# Outward shift of the neighbours and maximum shift of a host atom of point defects in crystals that contain phosphorus

The following table gives the outward shift of the neighbours and maximum shift of a host atom of 8 point defects in crystals that contain phosphorus. The values are results of PBE calculations carried out in the unnamed plane-wave code.

\begin{tabular}{lrrrr}
\hline
crystal & crystal structure & defect & mean outward shift of neighbours (Å) & max. shift of a host atom (Å) \\
\hline
Al2InAs2P & Imm2 & As vacancy, cell of 29 atoms & -0.167 & 0.479 \\
Al2In2AsP3 & Pmm2 & P vacancy (site 2 of 2), cell of 31 atoms & -0.106 & 0.487 \\
Cd2Sn2AsP3 & C2 & As-on-Cd antisite, cell of 32 atoms & -0.044 & 0.113 \\
Al6GaAs2P5 & R3m & Al vacancy (site 3 of 6), cell of 41 atoms & 0.006 & 0.051 \\
Al7As6P & R3m & P-on-Al antisite (site 3 of 7), cell of 56 atoms & 0.043 & 0.057 \\
Al5Sb2As2P & Cm & As-on-Al antisite (next to 3 As and 1 Sb), cell of 30 atoms & 0.134 & 0.155 \\
Al2GaP3 & Cm & Ga vacancy (site 2 of 2), cell of 23 atoms & 0.288 & 0.858 \\
Ga2In2AsPN2 & Pm & In vacancy (site 4 of 4), cell of 23 atoms & 0.426 & 0.436 \\
\hline
\end{tabular}

The Ga vacancy in Al2GaP3 shows the largest maximum shift of a host atom in the table (0.858 Å), the Al vacancy in Al6GaAs2P5 the smallest (0.051 Å). Between outward shift of the neighbours and maximum shift of a host atom the table reveals no consistent trend.